**Calculated lattice parameter a, formation energy, Fermi velocity and density of states near the Fermi level of crystals of space group F-43m that contain silver**

Calculations with WC in Quantum ESPRESSO 7.5 gave the lattice parameter a, formation energy, Fermi velocity and density of states near the Fermi level of 6 crystals of space group F-43m that contain silver, which are collected in the table below. Calculations of this type could not tell whether each of the crystals was possible to make, and a number of them existed only on paper.

```
crystal,a (Å),formation energy (eV/atom),mean Fermi velocity (×10⁵ m/s),DOS within 0.2 eV of the Fermi level (states/eV per atom)
AlCoAgIr,6.04,0.027,2.7,1.050
CuAgPdBi,6.55,0.057,8.0,0.267
CuAgPdSb,6.41,-0.043,8.3,0.286
LiMgAgSn,6.67,-0.301,9.0,0.191
Li2InAg,6.50,-0.320,10.4,0.320
AlCuAgPd,6.09,-0.341,10.8,0.324
```

The lattice parameter a ranged from 6.04 Å for AlCoAgIr to 6.67 Å for LiMgAgSn. A lower density of states near the Fermi level was usually found in the crystals whose lattice parameter a was larger. Compared with CuAgPdSb, Li2InAg had a larger lattice parameter a, 6.50 Å against 6.41 Å, and yet a higher density of states near the Fermi level, 0.320 states/eV per atom against 0.286 states/eV per atom, contrary to the tendency.